This entry collects substitution energy, maximum gap near the Fermi level and change in volume per atom for 17 cadmium-doped crystals. None of the values is measured: I calculated all of them in the unnamed code with r2SCAN.

| crystal | crystal structure | defect | substitution energy (eV) | max. gap near the Fermi level (eV) | change in volume (%) |
|---|---|---|---|---|---|
| NaLi4F5 | I4/mmm | Cd-doped, cell of 50 atoms | 5.739 | 5.523 | 6.080 |
| Cu3PSe4 | Pmn2_1 | Cd-doped, cell of 32 atoms | 0.135 | 0.216 | 3.056 |
| MgCu2GeTe4 | I-42m | Cd-doped, cell of 32 atoms | −0.078 | 0.506 | 2.926 |
| AlGa2InO6 | R3 | Cd-doped, cell of 40 atoms | 7.479 | 2.717 | 2.707 |
| SiO2 | P3_221 | Cd-doped, cell of 54 atoms | 11.389 | 5.131 | 2.453 |
| ZnAg2SiO4 | Pc | Cd-doped, cell of 32 atoms | 1.012 | 0.867 | 2.095 |
| ZnCN2 | I-42d | Cd-doped, cell of 48 atoms | 0.784 | 3.662 | 2.011 |
| Cu2ZnSnS4 | Pmn2_1 | Cd-doped, cell of 32 atoms | 0.410 | 0.649 | 1.748 |
| Sc2O3 | C2/m | Cd-doped, cell of 45 atoms | 8.447 | 3.845 | 1.321 |
| YCuO2 | R-3m | Cd-doped, cell of 28 atoms | 1.111 | 1.374 | 1.130 |
| GaAgSe2 | I-42d | Cd-doped, cell of 40 atoms | 0.943 | 0.818 | 0.960 |
| ScN | zinc blende | Cd-doped, cell of 32 atoms | 5.963 | 2.702 | 0.769 |
| Y2O3 | P-3m1 | Cd-doped, cell of 45 atoms | 8.495 | 4.360 | 0.516 |
| MgSe | zinc blende | Cd-doped, cell of 54 atoms | 1.420 | 3.182 | 0.340 |
| Al2TeC | R3m | Cd-doped, cell of 64 atoms | 1.493 | 0.208 | 0.327 |
| ZnAlInO4 | Imma | Cd-doped, cell of 28 atoms | 3.144 | 2.236 | 0.267 |
| CaF2 | fluorite | Cd-doped, cell of 48 atoms | 5.271 | 7.004 | −0.156 |

The change in volume per atom ranges from −0.156 % for Cd-doped CaF2 to 6.080 % for Cd-doped NaLi4F5. The substitution energy does not follow the change in volume per atom in any clear way here. Each defect is neutral, and its energy is given for exchange of atoms with the pure elements.